## Computed maximum atomic spin moment and gap between filled and empty levels of aluminium vacancies

This table lists the maximum atomic spin moment and gap between filled and empty levels of 9 aluminium vacancies. All values were calculated with HSE06@PBE in GPAW. The geometry of each crystal was relaxed earlier, using PBE.

| crystal | crystal structure | defect | max. spin moment of an atom (μB) | gap between filled and empty levels (eV) |
|---|---|---|---|---|
| Al3GaO6 | Cm | Al vacancy (site 2 of 3), cell of 29 atoms | 0.44 | 0.896 |
| Al2GaInO6 | Cm | Al vacancy (6-fold site), cell of 29 atoms | 0.39 | 0.984 |
| AlBN2 | Cm | Al vacancy (5-fold site), −0.5% biaxial strain in the (001) plane, cell of 31 atoms | 0.27 | 1.587 |
| LiAl5S8 | F-43m | Al vacancy (6-fold site), cell of 27 atoms | 0.26 | 1.086 |
| GaAlN2 | P3m1 | Al vacancy, cell of 35 atoms | 0.24 | 0.579 |
| Al2InN3 | Cm | Al vacancy (site 2 of 4), cell of 35 atoms | 0.23 | 0.458 |
| AlN | zinc blende | Al vacancy, cell of 31 atoms | 0.22 | 1.230 |
| Al6GaBN8 | P-42m | Al vacancy (site 3 of 3), cell of 31 atoms | 0.17 | 1.815 |
| AlH3 | Pnnm | Al vacancy (site 1 of 2), cell of 47 atoms | 0.11 | 0.746 |

Sort the crystals by the gap between filled and empty levels, and the maximum atomic spin moment shows no clear pattern. The largest gap between filled and empty levels belongs to the Al vacancy in Al6GaBN8 (1.815 eV). The smallest gap between filled and empty levels belongs to the Al vacancy in Al2InN3 (0.458 eV).